# Effective electron mass and band gap computed for a set of crystals of two elements

Each of the 9 crystals of two elements in the table was calculated with RPBE in SIESTA 5.4.2, and the table gives the resulting effective electron mass and band gap.

| crystal | structure | electron mass (mₑ) | band gap (eV) |
|---|---|---|---|
| Sc2O3 | R-3c | 1.775 | 4.11 |
| AlF3 | R-3c | 0.828 | 7.30 |
| BN | zinc blende | 0.392 | 4.63 |
| SiC | wurtzite | 0.373 | 2.42 |
| SiC | P6_3mc | 0.359 | 2.27 |
| MgTe | wurtzite | 0.186 | 2.50 |
| GeO2 | rutile | 0.161 | 0.48 |
| ZnTe | wurtzite | 0.096 | 1.39 |
| CdTe | wurtzite | 0.069 | 0.77 |

The largest effective electron mass in the table belongs to Sc2O3 (1.775 mₑ), the smallest to CdTe (0.069 mₑ). In most pairs of crystals, the one with the larger effective electron mass also has the larger band gap.

The tendency does not hold for Sc2O3 and AlF3. Although the effective electron mass of Sc2O3 is larger (1.775 mₑ compared with 0.828 mₑ), its band gap of 4.11 eV is smaller than the 7.30 eV of AlF3. The mean effective electron mass is 0.117 mₑ for the 3 crystals that contain tellurium and 0.648 mₑ for all other entries.